## Crystals with the fcc structure: Fermi velocity, density of states near the Fermi level and volume per atom

For 7 crystals with the fcc structure, the Fermi velocity, density of states near the Fermi level and volume per atom were calculated in GPAW 26.7.0 at the MS2 level and are listed in the table.

```
crystal  mean Fermi velocity (×10⁵ m/s)  DOS within 0.2 eV of the Fermi level (states/eV per atom)  volume per atom (Å³)
Ir                                 8.17                                                      0.864                13.920
Au                                13.54                                                      0.281                17.158
Cu                                10.98                                                      0.295                11.293
Ta                                 5.79                                                      1.179                18.183
Ba                                 2.31                                                      1.615                65.528
Li                                 8.20                                                      0.477                19.946
Ca                                 4.30                                                      1.018                42.206
```

- Sorting by volume per atom roughly reverses the order by Fermi velocity: a larger volume per atom mostly goes with a lower Fermi velocity.
- Au goes against this tendency. Its volume per atom is larger than that of Ir (17.158 Å³ against 13.920 Å³), yet its Fermi velocity is higher (13.54 ×10⁵ m/s against 8.17 ×10⁵ m/s).
- Of all entries, Ba reaches the largest volume per atom with 65.528 Å³, while Cu stays at 11.293 Å³, the smallest value listed.